## Formation energy, density of states near the Fermi level and mean nearest-neighbour distance for a set of crystals that contain nickel

The table lists formation energy, density of states near the Fermi level and mean nearest-neighbour distance for 9 crystals that contain nickel, calculated with PBEsol in VASP 6.6.1.

```
crystal              formation energy (eV/atom)  DOS within 0.2 eV of the Fermi level (states/eV per atom)  mean nearest-neighbour distance (Å)
Mg4Ni3 (C2/m)                            -0.034                                                       0.62                                 2.46
CoNi3Pd2 (C2)                             0.084                                                       1.42                                 2.52
Al4Co2NiPt (P4/mmm)                      -0.711                                                       0.44                                 2.48
NiIrW4 (R-3m)                             0.746                                                       0.93                                 2.53
InNi2Cu (Amm2)                           -0.093                                                       0.47                                 2.52
NiAuSn2 (P-3m1)                          -0.285                                                       0.44                                 2.62
MnFeCoNi (P2/m)                           0.040                                                       1.38                                 2.44
Co2NiPt3 (Cmmm)                          -0.086                                                       1.09                                 2.60
InNiSi (I4mm)                            -0.029                                                       0.53                                 2.53
```

Where the density of states near the Fermi level is higher, the formation energy is usually higher too. MnFeCoNi and NiIrW4 do not follow this tendency. MnFeCoNi has the higher density of states near the Fermi level (1.38 states/eV per atom against 0.93 states/eV per atom), but its formation energy is lower (0.040 eV/atom against 0.746 eV/atom). The 4 crystals that contain cobalt have a mean density of states near the Fermi level of 1.08 states/eV per atom. For the others the mean is 0.60 states/eV per atom.